Calculated formation energy, lattice parameter a and density of crystals of space group P3m1 that contain tellurium

For 8 crystals of space group P3m1 that contain tellurium I ran LDA calculations in CP2K 2026.2. The table shows the resulting formation energy, lattice parameter a and density. The mean atomic mass isn't a calculated result. It follows directly from the formula.

```json
[
  {"crystal": "Ge2Sn2TeSe3S4", "formation energy (eV/atom)": -0.2476, "a (Å)": 3.611, "density (g/cm³)": 5.53, "mean atomic mass (u)": 72.95},
  {"crystal": "Mg2Zn2TeS3", "formation energy (eV/atom)": -0.9311, "a (Å)": 3.974, "density (g/cm³)": 3.70, "mean atomic mass (u)": 50.39},
  {"crystal": "MgTiGe2Te5", "formation energy (eV/atom)": -0.3482, "a (Å)": 4.011, "density (g/cm³)": 6.00, "mean atomic mass (u)": 95.05},
  {"crystal": "ScInGe2Te5", "formation energy (eV/atom)": -0.4433, "a (Å)": 4.136, "density (g/cm³)": 6.31, "mean atomic mass (u)": 104.78},
  {"crystal": "GaGe2BiTe5", "formation energy (eV/atom)": -0.1235, "a (Å)": 4.161, "density (g/cm³)": 7.12, "mean atomic mass (u)": 118.00},
  {"crystal": "AlAgSb2Te5", "formation energy (eV/atom)": -0.1623, "a (Å)": 4.170, "density (g/cm³)": 6.79, "mean atomic mass (u)": 112.93},
  {"crystal": "InGeSb3Te7", "formation energy (eV/atom)": -0.1452, "a (Å)": 4.245, "density (g/cm³)": 6.68, "mean atomic mass (u)": 120.49},
  {"crystal": "Zn2CdHgTe4", "formation energy (eV/atom)": -0.3144, "a (Å)": 4.396, "density (g/cm³)": 6.51, "mean atomic mass (u)": 119.27}
]
```

Zn2CdHgTe4 has the largest lattice parameter a in the table at 4.396 Å, and Ge2Sn2TeSe3S4 has the smallest lattice parameter a at 3.611 Å. In general, the mean atomic mass and the lattice parameter a go up together here. Where the mean atomic mass is higher, the lattice parameter a tends to be larger too. It doesn't hold for every pair. For Ge2Sn2TeSe3S4 I get a mean atomic mass of 72.95 u and a lattice parameter a of 3.611 Å, for Mg2Zn2TeS3 a mean atomic mass of 50.39 u and a lattice parameter a of 3.974 Å, so Ge2Sn2TeSe3S4 has the higher mean atomic mass but its lattice parameter a is smaller.